# Calculated density of states near the Fermi level and distance to the site's neighbours for point defects in crystals that contain platinum

In this exercise we look at 13 point defects in crystals that contain platinum. For each one, the density of states near the Fermi level and distance to the site's neighbours were calculated with PBE, using the unnamed code.

| crystal | crystal structure | defect | DOS within 0.4 eV of the Fermi level (states/eV per atom) | mean distance to neighbours (Å) |
|---|---|---|---|---|
| Al4NiCuPt2 | Amm2 | Pb-doped, cell of 32 atoms | 0.33 | 2.972 |
| GaHg2PtPb2 | R-3m | Zn-doped, cell of 24 atoms | 0.37 | 2.903 |
| TiPt | Pmma | Zn-doped, cell of 32 atoms | 1.01 | 2.825 |
| Pt3Ru5 | Pmm2 | 16.7% Au | 1.17 | 2.788 |
| VPt3 | Cu3Au type | W-doped, cell of 32 atoms | 1.02 | 2.771 |
| TiAl6Pt2 | I4/mmm | Cd-doped, cell of 36 atoms | 0.60 | 2.705 |
| CoPtSi2 | Pmc2_1 | 12.5% In | 0.33 | 2.674 |
| Fe3CoNi3Pt5 | P2/m | 16.7% Al | 0.82 | 2.673 |
| PtSi | Pnma | Ir-doped, cell of 32 atoms | 0.24 | 2.668 |
| Ni3Pt | Cu3Au type | 25% Ag | 1.46 | 2.617 |
| CoPtSi4 | R-3m | 25% Ga | 0.28 | 2.571 |
| Fe3Co5Pt2 | P4/mmm | Ga-doped, cell of 40 atoms | 0.87 | 2.505 |
| SrPtAs | P6_3/mmc | Ge-doped, cell of 24 atoms | 0.53 | 2.431 |

Comparing distance to the site's neighbours with density of states near the Fermi level, we find no clear relation between the two in this table. Splitting the table helps here. The 3 crystals that contain silicon average 0.28 states/eV per atom in density of states near the Fermi level, while the rest average 0.82 states/eV per atom.

If we sort by density of states near the Fermi level, Ni3Pt with 25% Ag comes out on top with 1.46 states/eV per atom and Ir-doped PtSi ends up last with 0.24 states/eV per atom. Look at Fe3CoNi3Pt5 with 16.7% Al next to Ir-doped PtSi: a distance to the site's neighbours of 2.673 Å against 2.668 Å is hardly a difference, but a density of states near the Fermi level of 0.82 states/eV per atom against 0.24 states/eV per atom clearly is.